For each of 6 crystals of space group Aem2, the table shows the shear modulus, lattice parameter c and longitudinal speed of sound. These are calculated values (PBEsol, the unnamed code).

| crystal | shear modulus (GPa) | c (Å) | longitudinal speed of sound (km/s) |
|---|---|---|---|
| CdCu2SnTe4 | 15 | 12.26 | 3.4 |
| CdCu2SiTe4 | 17 | 11.94 | 3.6 |
| Li2HgSiSe4 | 13 | 10.95 | 3.3 |
| Hf3TaSiGe | 111 | 9.15 | 4.9 |
| Hf3TaSiC | 122 | 8.68 | 5.1 |
| VMoSi2Ge2 | 144 | 7.99 | 7.3 |

The highest shear modulus belongs to VMoSi2Ge2 (144 GPa), the lowest shear modulus to Li2HgSiSe4 (13 GPa). Ranking the crystals by shear modulus gives the same sequence as ranking them by longitudinal speed of sound, without a single exception.